MACE was used with MACE-MPA-0 for all entries. The table holds Debye temperature and elastic constant C12. It covers 13 crystals of space group P4mm.

```
crystal      elastic Debye temperature (K)  C12 (GPa)
Ta3W3N4                             359.15      347.9
TiNbCN                              729.16      260.6
ZrTi2NbN4                           642.32      247.5
MnCoNi9Pt                           460.09      163.0
AlCoRuGe                            481.09      157.0
TiAlCuRh                            349.45      124.0
CoNiPtRu                            404.17      119.6
FeNi2Pt                             394.82      107.2
MnFeCoPt                            334.22       94.8
Ti2SnPb3O9                          289.23       86.2
Cu2AgPt                             260.61       72.4
TiNbPb2O6                           255.08       70.2
Mn2Fe3Ni4Pt                         390.58       40.5
```

TiNbCN has the highest Debye temperature in the table, at 729.16 K. TiNbPb2O6 has the lowest, at 255.08 K. A higher elastic constant C12 mostly goes with a higher Debye temperature. The link is not strict. An exception is Ta3W3N4 compared with AlCoRuGe. Its elastic constant C12 is higher: 347.9 GPa versus 157.0 GPa. Its Debye temperature is lower: 359.15 K versus 481.09 K. A further exception follows. For MnFeCoPt, the elastic constant C12 is 94.8 GPa. For Mn2Fe3Ni4Pt, it is 40.5 GPa. So MnFeCoPt has the higher elastic constant C12. But the Debye temperature of MnFeCoPt is lower, at 334.22 K against 390.58 K for Mn2Fe3Ni4Pt. Group the crystals by whether they contain nitrogen. The 3 that do average 576.88 K in Debye temperature. The others average 361.93 K.